## Results for crystals of space group C222: formation energies

Collected below are the formation energies of 10 crystals of space group C222, obtained from PBEsol calculations carried out with Quantum ESPRESSO 7.5. The mean atomic mass is not a calculated result. It follows directly from the chemical formula.

| crystal | formation energy (eV/atom) | mean atomic mass (u) |
|---|---|---|
| Ta2CrSi6 | −0.481 | 64.7 |
| GaInSb2 | 0.016 | 107.0 |
| Hf2TiSi6 | −0.597 | 63.7 |
| HfTa2Si6 | −0.594 | 78.8 |
| AuPtGe8 | −0.042 | 97.3 |
| Ca2AuPd3Si4 | −0.767 | 70.9 |
| Zr2HfTiS8 | −1.414 | 55.4 |
| AuPdPb8 | −0.077 | 196.1 |
| TiV2Si6 | −0.616 | 35.4 |
| TiNb2Si6 | −0.676 | 44.7 |

No crystal in the table exceeds GaInSb2 in formation energy (0.016 eV/atom), and none falls below Zr2HfTiS8 (−1.414 eV/atom). A higher mean atomic mass generally goes along with a higher formation energy in this table. The tendency is not without exceptions. Thus Ca2AuPd3Si4 has a higher mean atomic mass than Hf2TiSi6 (70.9 u against 63.7 u), yet its formation energy is lower: −0.767 eV/atom compared with −0.597 eV/atom. Another departure concerns Zr2HfTiS8, whose mean atomic mass of 55.4 u is higher than the 35.4 u of TiV2Si6. Even so, the formation energy of Zr2HfTiS8 (−1.414 eV/atom) is lower than that of TiV2Si6 (−0.616 eV/atom). A mean formation energy of −0.826 eV/atom holds for the 4 crystals that contain titanium, and one of −0.324 eV/atom for all other entries.